## Computed densities of states near the Fermi level for crystals of space group P6_3/mmc

The 9 crystals of space group P6_3/mmc in the table were treated with LDA in Quantum ESPRESSO, and their densities of states near the Fermi level are given as calculated. Before these calculations, the geometries were relaxed with PBEsol. The mean atomic mass is independent of the calculations, being determined by the formula.

```
crystal  mean atomic mass (u)  DOS within 0.2 eV of the Fermi level (states/eV per atom)
AgAu2                  167.27                                                       0.25
Zr2AlC                  55.36                                                       0.34
Nb2AlC                  56.20                                                       0.40
Nb2GaC                  66.89                                                       0.43
Nb2InC                  78.16                                                       0.45
Ir2CS                  107.13                                                       0.53
Pt2Ge                  154.26                                                       0.54
Ni2Ge                   63.34                                                       0.60
Ti3Sn                   65.58                                                       1.04
```

Between the density of states near the Fermi level and the mean atomic mass of these crystals there is no clear connection. Along the series Nb2AlC 0.40 states/eV per atom, Nb2GaC 0.43 states/eV per atom, Nb2InC 0.45 states/eV per atom, only one element changes, moving down a group, and the density of states near the Fermi level rises at each step.

No crystal in the table exceeds Ti3Sn in density of states near the Fermi level, at 1.04 states/eV per atom, and none falls below AgAu2, at 0.25 states/eV per atom. Although the density of states near the Fermi level is almost equal for the two crystals (0.53 states/eV per atom for Ir2CS, 0.54 states/eV per atom for Pt2Ge), they differ clearly in mean atomic mass (107.13 u against 154.26 u).